A table of crystals of space group Amm2 that contain ruthenium with density of states near the Fermi level and lattice parameter a

We ran r2SCAN in GPAW on 9 crystals of space group Amm2 that contain ruthenium. What came out is the density of states near the Fermi level and lattice parameter a you see in the table. Don't count the mean atomic mass as a result. It comes from the formula alone.

| crystal | DOS within 0.2 eV of the Fermi level (states/eV per atom) | mean atomic mass (u) | a (Å) |
|---|---|---|---|
| TiNbAl3IrRu4 | 0.34 | 82 | 3.08 |
| Nb2Al3CuRu4 | 0.49 | 73 | 3.09 |
| Pd2Pt3RuSi3 | 0.42 | 109 | 3.71 |
| Zr2Ru3MoSi3 | 0.55 | 74 | 3.72 |
| Nb2Ru3MoSi3 | 0.66 | 74 | 3.76 |
| Ta2Ru3MoSi3 | 0.60 | 94 | 3.76 |
| PtRu2W | 0.71 | 145 | 3.84 |
| TiTaNb2Ru4 | 0.90 | 102 | 4.34 |
| IrRu5WMo | 0.81 | 122 | 4.34 |

Put the lattice parameter a next to the density of states near the Fermi level. Mostly, when one goes up, so does the other. The trend isn't perfect. Compare Pd2Pt3RuSi3 with Nb2Al3CuRu4. Lattice parameter a: 3.71 Å and 3.09 Å. Density of states near the Fermi level: 0.42 states/eV per atom and 0.49 states/eV per atom. So Pd2Pt3RuSi3 has the larger lattice parameter a, but its density of states near the Fermi level is lower. Compare Pd2Pt3RuSi3 and Nb2Ru3MoSi3. The lattice parameter a is almost the same, 3.71 Å and 3.76 Å. The density of states near the Fermi level isn't: 0.42 states/eV per atom against 0.66 states/eV per atom.